### Calculated band gaps of crystals that contain tin

None of the numbers below were measured. The band gaps of these 9 crystals that contain tin were calculated with HSE03 in VASP 6.6.1. The atomic positions and cell shapes come from an earlier relaxation with PBEsol. Mean atomic masses need no calculations of this kind, since the formula fixes them.

| crystal | structure | mean atomic mass (u) | band gap (eV) |
|---|---|---|---|
| ZnSnSb2 | I-42d | 106.9 | 0.428 |
| Ge7Sn5 | Cm | 91.8 | 0.000 |
| CsRbSnCl6 | F-43m | 61.1 | 3.636 |
| K2SnAs2S6 | P-3 | 49.0 | 1.893 |
| Si2SnO6 | C2 | 30.1 | 4.922 |
| ZrSi3Sn2O12 | P1 | 33.6 | 3.868 |
| SnO2 | P3_221 | 50.2 | 3.095 |
| HfSnPb2O6 | Pmm2 | 80.8 | 3.275 |
| TiSnS4 | I-4 | 49.1 | 1.728 |

No crystal in the table exceeds the band gap of Si2SnO6, at 4.922 eV, and none falls below that of Ge7Sn5, at 0.000 eV. There is a clear tendency here for a higher mean atomic mass to come with a smaller band gap. The trend does not hold for CsRbSnCl6 and K2SnAs2S6. With 61.1 u against 49.0 u, CsRbSnCl6 is the one whose mean atomic mass is higher, but its band gap is larger (3.636 eV against 1.893 eV).